Surface energy and mean nearest-neighbour distance of films that contain nitrogen

In the table below, 9 films that contain nitrogen are listed together with their surface energy and mean nearest-neighbour distance, which were calculated with PBEsol using VASP.

```
crystal           crystal structure    film  surface energy (J/m²)  mean nearest-neighbour distance (Å)
YSc4N5(100)                    I4/m  10.8 Å                    1.7                                 2.15
ScN(110)                  rock salt  12.7 Å                    2.9                                 2.14
LuSc2N3(10-10)                P-3m1  11.2 Å                    3.4                                 2.12
ScAlN2(110)                  P4/mmm  10.7 Å                    1.1                                 2.08
YSc2AlN4(010)                    Cm   7.9 Å                    2.6                                 2.05
ScTaN2(11-20)              P6_3/mmc   4.6 Å                    3.1                                 2.02
GaAlN2(11-20)                  R-3m   4.4 Å                    2.9                                 2.01
Ta2NbN3(010)                   Imm2   4.5 Å                    3.5                                 2.00
Al2GaInN4(11-20)               P3m1   8.1 Å                    1.7                                 1.89
```

In this set of crystals, the surface energy shows no clear dependence on the mean nearest-neighbour distance.